**Table of band gap and effective electron mass: crystals of space group P-4m2**

I computed the band gap and effective electron mass for 11 crystals of space group P-4m2 with PBE, using FLEUR MaX-R8.1, and collect the results in the following table. The structures used here had already been relaxed with PBEsol. I did not calculate the mean atomic mass. It is fixed by the chemical formula alone.

| crystal | band gap (eV) | mean atomic mass (u) | electron mass (mₑ) |
|---|---|---|---|
| ZnCdSe2 | 0.9 | 84 | 0.08 |
| MgZnTe2 | 1.6 | 86 | 0.14 |
| GaAlN2 | 2.9 | 31 | 0.25 |
| HfGeO4 | 1.2 | 53 | 0.26 |
| ScInN2 | 1.3 | 47 | 0.27 |
| Si7Ge8Sn | 0.3 | 56 | 0.30 |
| CaCdO2 | 1.4 | 46 | 0.32 |
| KTiCuN2 | 1.1 | 36 | 0.46 |
| TiSiC2 | 0.4 | 25 | 0.51 |
| CsTiCuN2 | 0.5 | 54 | 0.57 |
| ZrHfN2F2 | 3.5 | 56 | 1.24 |

In this table I find no clear relation between the effective electron mass and the band gap. The mean band gap is 0.7 eV among the 3 crystals that contain titanium and 1.6 eV among the others. In this table ZrHfN2F2 has the largest band gap, 3.5 eV, and Si7Ge8Sn the smallest, 0.3 eV. Measured band gaps are usually larger than those calculated with PBE.